**The band gaps of crystals that contain magnesium**

Here the calculated band gaps are shown for 11 crystals that contain magnesium. The values come from LDA calculations carried out in VASP 6.6.1. The calculations start from structures that were relaxed earlier with PBE. The mean atomic mass is taken from the formula of each crystal and does not come from the calculations.

| crystal | band gap (eV) | mean atomic mass (u) |
|---|---|---|
| MgNi4S8 (R-3m) | 0.00 | 40 |
| MgHg2Te3 (Imm2) | 0.00 | 135 |
| MgRuO3 (R3c) | 0.00 | 35 |
| MgRuP2 (R3m) | 0.00 | 47 |
| BaMg4Si3 (P4/mmm) | 0.00 | 40 |
| MgZn5O6 (Cm) | 1.00 | 37 |
| MgZnSi2P4 (P2_1) | 1.36 | 34 |
| MgGeO3 (C2/m) | 2.16 | 29 |
| MgGeO3 (C2/c) | 2.28 | 29 |
| MgCO3 (R-3c) | 4.81 | 17 |
| K2MgF4 (I4/mmm) | 6.06 | 25 |

In this table, a higher mean atomic mass mostly goes along with a smaller band gap. This does not hold for MgZn5O6 and MgRuO3. Although MgZn5O6 has the higher mean atomic mass of the two (37 u against 35 u), its band gap is larger, at 1.00 eV against 0.00 eV.